Effective electron mass, formation energy and mean nearest-neighbour distance across crystals of space group Pm that contain sulfur

I ran 10 crystals of space group Pm that contain sulfur through the unnamed code at the rVV10 level. The table gives their effective electron mass, formation energy and mean nearest-neighbour distance. The mean atomic mass isn't a calculated result. It follows from the formula. Keep in mind that some of these crystals exist only on paper. The calculations do not tell us whether all of them can be made.

\begin{tabular}{lrrrr}
\hline
crystal & mean atomic mass (u) & electron mass (mₑ) & formation energy (eV/atom) & mean nearest-neighbour distance (Å) \\
\hline
ZrTiSe3S3 & 59 & 0.46 & -1.0652 & 2.427 \\
Pb4TeSeS2 & 137 & 0.26 & -0.5451 & 2.931 \\
WMo3S12 & 54 & 2.16 & -0.4136 & 2.213 \\
CdSn5S6 & 75 & 0.34 & -0.5984 & 2.679 \\
Mo4Te3Se4S & 93 & 0.65 & -0.4724 & 2.583 \\
Ag2C2SN2O & 39 & 0.76 & -0.0430 & 1.485 \\
Bi4Te2Se3S & 136 & 0.12 & -0.3097 & 2.954 \\
Al4Si4Te3S & 53 & 0.50 & -0.3465 & 2.474 \\
Ge2Pb2TeSe2S & 110 & 0.35 & -0.3309 & 2.744 \\
Bi4Te2SeS3 & 127 & 0.14 & -0.3309 & 2.900 \\
\hline
\end{tabular}

Mean nearest-neighbour distance and effective electron mass tend to go opposite ways. Where the mean nearest-neighbour distance is larger, the effective electron mass is usually smaller. Compare Mo4Te3Se4S with ZrTiSe3S3. Mo4Te3Se4S has a larger mean nearest-neighbour distance (2.583 Å against 2.427 Å). Its effective electron mass, though, is larger: 0.65 mₑ against 0.46 mₑ. Of these crystals, 6 contain selenium. Their mean effective electron mass is 0.33 mₑ, against 0.94 mₑ for the rest. For effective electron mass, WMo3S12 is at the top with 2.16 mₑ. Bi4Te2Se3S is at the bottom with 0.12 mₑ.